The table below contains 9 crystals of the CsCl type, together with their formation energy, volume per atom and density as calculated in CP2K with LDA. Unlike the other columns, the mean atomic mass is not calculated but taken from the formula.

```
crystal	mean atomic mass (u)	formation energy (eV/atom)	volume per atom (Å³)	density (g/cm³)
ZnAg	86.6	-0.06	14.767	9.741
NiCu	61.1	0.11	10.543	9.626
ZnCu	64.5	-0.11	12.007	8.915
ScAg	76.4	-0.36	18.680	6.793
MgAg	66.1	-0.28	17.318	6.337
SiSn	73.4	0.52	20.130	6.055
CaCd	76.2	-0.39	25.775	4.912
YAl	57.9	-0.47	21.937	4.386
CaMg	32.2	-0.14	29.808	1.793
```

On the whole, a higher density goes together with a smaller volume per atom in this table. One exception concerns ZnAg and NiCu. The density is higher for ZnAg (9.741 g/cm³) than for NiCu (9.626 g/cm³), while the volume per atom of ZnAg, at 14.767 Å³, is larger than that of NiCu, at 10.543 Å³. For any crystal, the density follows from the mean atomic mass and the volume per atom: the former divided by the latter, in u per Å³, and multiplied by 1.6605 to obtain g/cm³. The largest volume per atom in the table belongs to CaMg, at 29.808 Å³, and the smallest to NiCu, at 10.543 Å³.